Here the calculated distance to the site's neighbours and change in volume per atom are shown for 14 point defects in crystals that contain oxygen. The values come from MACE-MPA-0+D3(BJ) calculations carried out in MACE.

| crystal | crystal structure | defect | mean distance to neighbours (Å) | change in volume (%) |
|---|---|---|---|---|
| MgZnW2O8 | P2 | V-doped, cell of 24 atoms | 1.940 | -1.930 |
| ZnO | rock salt | Cu-doped, cell of 32 atoms | 2.177 | -0.190 |
| HfTiPb2O6 | I4mm | Cu-doped, cell of 40 atoms | 2.445 | 0.046 |
| Mg3Zn2O5 | R-3m | Cu-doped, cell of 40 atoms | 2.151 | 0.055 |
| Mg7ZnO8 | P2/m | 7.14% Li | 2.158 | 0.122 |
| SiGeO4 | Cmmm | 12.5% N, −1% biaxial strain in the (001) plane | 1.822 | 0.542 |
| NbCuO3 | R-3c | Zr-doped, cell of 40 atoms | 2.121 | 0.762 |
| K6MnO4 | P6_3mc | In-doped, cell of 44 atoms | 2.116 | 1.122 |
| ZnIn4CdO8 | F-43m | 12.5% N | 2.142 | 1.157 |
| AlInO3 | P6_3/mmc | Ti-doped, cell of 40 atoms | 1.918 | 1.192 |
| MgIn4CdO8 | F-43m | 6.25% F | 2.372 | 1.354 |
| ZrO2 | I4_1/amd | Cl-doped, cell of 30 atoms | 2.552 | 1.480 |
| KLaO2 | R-3m | Ba-doped, cell of 28 atoms | 2.671 | 1.828 |
| Be4TeO7 | F-43m | P-doped, cell of 48 atoms | 1.926 | 3.731 |

There is no clear connection here between the change in volume per atom and the distance to the site's neighbours. The distance to the site's neighbours ranges from 1.822 Å for SiGeO4 with 12.5% N to 2.671 Å for Ba-doped KLaO2.